What follows is a table of Fermi velocity, density and density of states near the Fermi level for 20 crystals of space group I4/mmm, computed with AM05 in SIESTA. Only the mean atomic mass is not a calculated value here. It is taken from the formula of each crystal.

```
crystal  mean Fermi velocity (×10⁵ m/s)  density (g/cm³)  mean atomic mass (u)  DOS within 0.2 eV of the Fermi level (states/eV per atom)
TiAl3                              4.72            3.445                  32.2                                                      0.429
Al3Cu                             12.73            4.087                  36.1                                                      0.341
Al2Mo                              3.04            5.507                  50.0                                                      0.948
CaCd2                              7.97            6.039                  88.3                                                      0.416
Ti2Ag                              3.28            6.764                  67.9                                                      0.686
Zn3Ge                             13.74            7.452                  67.2                                                      0.289
Zr2Ag                              4.19            7.795                  96.8                                                      0.612
Zn3Cd                             13.77            8.295                  77.1                                                      0.304
LiAg3                             11.05            8.484                  82.6                                                      0.284
Fe2Ni                              3.56            8.714                  56.8                                                      0.805
Zn3Bi                             13.81            9.001                 101.3                                                      0.288
FeNi2                              3.52            9.061                  57.7                                                      0.849
AlRh2                              2.94            9.613                  77.6                                                      1.177
InNi3                              1.86            9.714                  72.7                                                      1.334
InAg3                             13.25           10.242                 109.6                                                      0.278
Hf2Ag                              4.76           12.999                 155.0                                                      0.410
Hf2Cu                              4.25           13.018                 140.2                                                      0.488
AlAu2                             11.85           14.336                 140.3                                                      0.230
Hf2Hg                              3.84           15.012                 185.9                                                      0.760
Hf2Au                              5.07           15.606                 184.7                                                      0.358
```

The density ranges from 3.445 g/cm³ for TiAl3 up to 15.606 g/cm³ for Hf2Au. There is a tendency for a higher density to go with a higher mean atomic mass. It is a tendency, not a strict rule. An example that does not fit is FeNi2, whose density of 9.061 g/cm³ is higher than the 6.039 g/cm³ of CaCd2, while its mean atomic mass, at 57.7 u, is lower than the 88.3 u of CaCd2. CaCd2 is less dense than FeNi2 even with its heavier atoms. The whole explanation is volume: CaCd2 has 24.3 Å³ per atom, FeNi2 has 10.6 Å³. Density being mean atomic mass over volume per atom, the larger volume decides it.